Computed band gaps for crystals of two elements

Calculations with HSE06+D3(BJ)-ATM in the unnamed code supply the band gaps of 7 crystals of two elements, which the following table sets side by side. Before these calculations, r2SCAN relaxes the crystal structures. We take the mean atomic mass straight from each formula rather than from the calculations.

<table>
<tr><th>crystal</th><th>structure</th><th>mean atomic mass (u)</th><th>band gap (eV)</th></tr>
<tr><td>GeO2</td><td>P6_222</td><td>35</td><td>5.28</td></tr>
<tr><td>SnO2</td><td>P6_222</td><td>50</td><td>3.73</td></tr>
<tr><td>SiO2</td><td>P6_222</td><td>20</td><td>7.50</td></tr>
<tr><td>PtBi2</td><td>Pa-3</td><td>204</td><td>0.00</td></tr>
<tr><td>Sn3N4</td><td>P6_3/m</td><td>59</td><td>1.38</td></tr>
<tr><td>Ge3N4</td><td>P6_3/m</td><td>39</td><td>3.71</td></tr>
<tr><td>CO2</td><td>P6_222</td><td>15</td><td>8.58</td></tr>
</table>

No crystal here has a band gap above that of CO2, 8.58 eV, and none falls below that of PtBi2, 0.00 eV. Sort the crystals by mean atomic mass, and their band gaps mostly run the other way.

Compare SnO2 with Ge3N4. The mean atomic mass is higher for SnO2, 50 u against 39 u, and still the band gap of SnO2 is larger: 3.73 eV against 3.71 eV. The mean band gap reaches 6.27 eV in the 4 crystals that contain oxygen and 1.70 eV in the remaining crystals. Each step down the group brings a smaller value of the band gap: CO2 8.58 eV, SiO2 7.50 eV, GeO2 5.28 eV, SnO2 3.73 eV.